For 12 single layers I have put together the electron affinity, ionisation energy and band gap below. None of these numbers are measured. They come from r2SCAN calculations run in VASP.

```
crystal	electron affinity (eV)	ionisation energy (eV)	band gap (eV)
Ga2InSe2S	3.848	6.102	2.25
Ga2InTe3	3.744	5.535	1.79
VReSe4	4.293	5.346	1.05
PbAsSe	5.008	5.981	0.97
Al3TeSeS	3.752	5.885	2.13
Pt3Se4S2	4.428	6.017	1.59
C	4.317	4.336	0.00
ZrTiSe2S2	5.647	5.851	0.20
InTe	3.778	5.652	1.87
Al4Se3S	3.807	6.097	2.29
P	4.243	6.399	2.16
Al6Se5S	3.787	6.076	2.29
```

The 3 crystals that contain aluminium have a mean band gap of 2.24 eV, the others one of 1.32 eV. As a rough guide, the crystals whose band gap is larger are mostly also the ones whose ionisation energy is higher. An example that does not fit is Ga2InTe3, whose band gap of 1.79 eV is larger than the 0.97 eV of PbAsSe, while its ionisation energy, at 5.535 eV, is lower than the 5.981 eV of PbAsSe.